**Results on energy above the bulk and band gap for sheets that contain germanium**

Calculations with VASP at the PBE+D3(BJ) level have now been completed for 11 sheets that contain germanium, and the table gives their energy above the bulk and band gap.

| crystal | form | energy above the bulk (J/m²) | band gap (eV) |
|---|---|---|---|
| CrMoGe2Te6 | 2 layers | 0.507 | 0.0 |
| VRhGe2Te6 | 2 layers | 0.520 | 0.0 |
| ZnSiGe2Te2 | single layer | 0.619 | 0.0 |
| GeSe2 | single layer | 0.387 | 0.0 |
| Cr2SiGeTe6 | 2 layers | 0.451 | 0.3 |
| GeSn3Se4S4 | single layer | 0.348 | 0.6 |
| SiGe5AsP5 | 3 layers | 0.515 | 0.6 |
| Si3Ge3As2P4 | 2 layers | 0.445 | 1.0 |
| Zn2GeP2Cl2 | single layer | 0.387 | 1.2 |
| CdGeBr6 | 3 layers | 0.210 | 1.3 |
| GeAsSe | 2 layers | 0.374 | 1.6 |

Looking across the table, band gap tends to fall as energy above the bulk rises, although the trend is not strict. The trend does not hold for SiGe5AsP5 and GeSe2. Although SiGe5AsP5 has the higher energy above the bulk (0.515 J/m² against 0.387 J/m²), its band gap is larger: 0.6 eV against 0.0 eV.